The defect formation energy, maximum shift of a host atom and outward shift of the neighbours of 8 niobium vacancies were computed at the PBEsol level with VASP 6.6.1. The table below gives the results.

```json
[
  {"crystal": "RbNbO3", "crystal structure": "Amm2", "defect": "Nb vacancy, cell of 29 atoms", "defect formation energy (eV)": 12.7, "max. shift of a host atom (Å)": 1.690, "mean outward shift of neighbours (Å)": -0.23},
  {"crystal": "YNbO4", "crystal structure": "P2/c", "defect": "Nb vacancy, cell of 23 atoms", "defect formation energy (eV)": 17.2, "max. shift of a host atom (Å)": 0.641, "mean outward shift of neighbours (Å)": 0.24},
  {"crystal": "Nb2CN", "crystal structure": "P3m1", "defect": "Nb vacancy (next to 3 C and 1 N), cell of 35 atoms", "defect formation energy (eV)": 3.6, "max. shift of a host atom (Å)": 0.416, "mean outward shift of neighbours (Å)": 0.15},
  {"crystal": "ZrNbCN", "crystal structure": "P3m1", "defect": "Nb vacancy, cell of 35 atoms", "defect formation energy (eV)": 6.1, "max. shift of a host atom (Å)": 0.130, "mean outward shift of neighbours (Å)": 0.09},
  {"crystal": "TaNbRu6", "crystal structure": "P4/mmm", "defect": "Nb vacancy, cell of 31 atoms", "defect formation energy (eV)": 4.7, "max. shift of a host atom (Å)": 0.115, "mean outward shift of neighbours (Å)": -0.09},
  {"crystal": "TaNb2N3", "crystal structure": "R32", "defect": "Nb vacancy, −1% biaxial strain in the (0001) plane, cell of 23 atoms", "defect formation energy (eV)": 3.9, "max. shift of a host atom (Å)": 0.100, "mean outward shift of neighbours (Å)": 0.10},
  {"crystal": "NbCr2", "crystal structure": "cubic Laves", "defect": "Nb vacancy, cell of 23 atoms", "defect formation energy (eV)": 4.2, "max. shift of a host atom (Å)": 0.083, "mean outward shift of neighbours (Å)": -0.04},
  {"crystal": "NbO", "crystal structure": "Pm-3m", "defect": "Nb vacancy, cell of 23 atoms", "defect formation energy (eV)": -2.3, "max. shift of a host atom (Å)": 0.066, "mean outward shift of neighbours (Å)": 0.02}
]
```

The maximum shift of a host atom was largest for the Nb vacancy in RbNbO3, with 1.690 Å, and smallest for the Nb vacancy in NbO, with 0.066 Å. The defect formation energy mostly rose with the maximum shift of a host atom across the table. The Nb vacancy in Nb2CN and the Nb vacancy in TaNbRu6 went against this tendency. The Nb vacancy in Nb2CN had the larger maximum shift of a host atom (0.416 Å against 0.115 Å), yet its defect formation energy (3.6 eV) was lower than that of the Nb vacancy in TaNbRu6 (4.7 eV). The mean maximum shift of a host atom was 0.799 Å for the 3 crystals that contain oxygen and 0.169 Å for all other entries. All defects were treated as neutral. Defect energies were computed for atoms exchanged with the pure elements.